Survey of minimum direct gap and effective hole mass in crystals that contain selenium

This table collects the minimum direct gap and effective hole mass of 7 crystals that contain selenium. The values come from LDA calculations carried out in SIESTA 5.4.2. Prior to the calculations, each structure was relaxed using r2SCAN+rVV10. The mean atomic mass is not a computed result. It follows from the chemical formula.

| crystal | structure | minimum direct gap (eV) | mean atomic mass (u) | hole mass (mₑ) |
|---|---|---|---|---|
| Sn8TeSe7 | Cm | 0.876 | 101.88 | 0.39 |
| W3Te4Se2 | P3m1 | 0.338 | 135.54 | 0.66 |
| Ag2WSe4 | I-42m | 1.379 | 102.21 | 0.72 |
| WMo3Se8 | Imm2 | 1.322 | 91.95 | 0.90 |
| Se2C | Pa-3 | 2.567 | 56.65 | 1.21 |
| W4Te7Se | Pm | 0.854 | 142.29 | 1.28 |
| Mo4Te7Se | Cm | 0.885 | 113.00 | 1.70 |

Of all entries, Mo4Te7Se has the largest effective hole mass, at 1.70 mₑ. Sn8TeSe7 has the smallest, at 0.39 mₑ. The effective hole mass and the minimum direct gap show no evident connection here.